The maximum shift of a host atom, outward shift of the neighbours and maximum gap near the Fermi level of 9 point defects in crystals that contain indium are listed in the table below. All values were calculated with PBEsol in VASP 6.6.1.

| crystal | crystal structure | defect | max. shift of a host atom (Å) | mean outward shift of neighbours (Å) | max. gap near the Fermi level (eV) |
|---|---|---|---|---|---|
| ScInSi2O7 | C2 | O vacancy (site 2 of 4), cell of 32 atoms | 0.866 | 0.20 | 3.169 |
| GaInO3 | R-3 | Ga vacancy, cell of 39 atoms | 0.281 | 0.20 | 1.461 |
| In2Si2O7 | C2/m | O vacancy (site 1 of 3), cell of 32 atoms | 0.739 | 0.15 | 2.454 |
| GaIn3O6 | R3 | In-on-Ga antisite, cell of 40 atoms | 0.153 | 0.12 | 1.360 |
| Y2Sc2InN5 | Cm | In-on-Sc antisite (site 2 of 2), cell of 30 atoms | 0.123 | 0.07 | 1.163 |
| GaInCu2O4 | P-3m1 | Ga-on-Cu antisite, cell of 32 atoms | 0.073 | 0.02 | 0.220 |
| GaInN2 | P3m1 | N vacancy (site 3 of 6), cell of 35 atoms | 0.147 | 0.01 | 0.402 |
| AlGa2InP4 | Amm2 | Al-on-In antisite, cell of 32 atoms | 0.135 | −0.13 | 1.195 |
| AlGaIn2O6 | Cm | Ga-on-In antisite (4-fold site), cell of 30 atoms | 0.238 | −0.14 | 1.511 |

Crystals with a larger maximum shift of a host atom tend to have a larger maximum gap near the Fermi level as well. The tendency does not hold for the Ga vacancy in GaInO3 and the Ga-on-In antisite in AlGaIn2O6. With a maximum shift of a host atom of 0.281 Å, the Ga vacancy in GaInO3 exceeds the Ga-on-In antisite in AlGaIn2O6 (0.238 Å), but its maximum gap near the Fermi level, 1.461 eV, is smaller than that of the Ga-on-In antisite in AlGaIn2O6, 1.511 eV. The largest maximum shift of a host atom in the table is found for the O vacancy in ScInSi2O7 (0.866 Å), and the smallest maximum shift of a host atom for the Ga-on-Cu antisite in GaInCu2O4 (0.073 Å). For the remaining crystals the mean maximum shift of a host atom is 0.576 Å, whereas for the 6 crystals that contain gallium it is 0.171 Å.